### Crystals that contain indium: formation energy, effective hole mass, c-axis lattice thermal conductivity at 300 K and volume per atom

Here you will find calculated values of the formation energy, effective hole mass, c-axis lattice thermal conductivity at 300 K and volume per atom for 9 crystals that contain indium. The calculations were done with r2SCAN in VASP.

| crystal | structure | formation energy (eV/atom) | hole mass (mₑ) | c-axis lattice thermal conductivity at 300 K (W/(m K)) | volume per atom (Å³) |
|---|---|---|---|---|---|
| Sc2Ga3InN6 | P-3m1 | -0.795 | 0.745 | 5.5 | 10.63 |
| Sc2Al3InN6 | P-3m1 | -1.369 | 0.654 | 10.5 | 10.05 |
| Sc2AlIn2N5 | R-3m | -1.077 | 0.648 | 5.9 | 11.31 |
| Y3Sc2InN6 | P-3m1 | -1.707 | 0.638 | 7.9 | 13.24 |
| YSc2In2N5 | R-3m | -1.242 | 0.436 | 7.3 | 12.58 |
| Al3In2As3P2 | R3m | -0.522 | 0.271 | 11.5 | 23.98 |
| InSiP | R3m | -0.184 | 0.240 | 30.5 | 23.70 |
| Ga2InAsP2 | I-4m2 | -0.431 | 0.174 | 28.4 | 22.83 |
| GaIn2As2P | I-4m2 | -0.391 | 0.092 | 20.9 | 25.60 |

The highest c-axis lattice thermal conductivity at 300 K in the table belongs to InSiP, at 30.5 W/(m K). The lowest belongs to Sc2Ga3InN6, at 5.5 W/(m K). Crystals with a larger effective hole mass mostly have a lower c-axis lattice thermal conductivity at 300 K, though not in every case.

Sc2Al3InN6 and YSc2In2N5 go against this tendency. The effective hole mass of Sc2Al3InN6 (0.654 mₑ) is larger than that of YSc2In2N5 (0.436 mₑ), yet its c-axis lattice thermal conductivity at 300 K (10.5 W/(m K)) is higher than the c-axis lattice thermal conductivity at 300 K of YSc2In2N5 (7.3 W/(m K)). Likewise, InSiP has a larger effective hole mass than GaIn2As2P (0.240 mₑ and 0.092 mₑ), yet the c-axis lattice thermal conductivity at 300 K of InSiP (30.5 W/(m K)) is higher than the c-axis lattice thermal conductivity at 300 K of GaIn2As2P (20.9 W/(m K)). The mean c-axis lattice thermal conductivity at 300 K is 22.8 W/(m K) for the 4 crystals that contain phosphorus and 7.4 W/(m K) for all the others.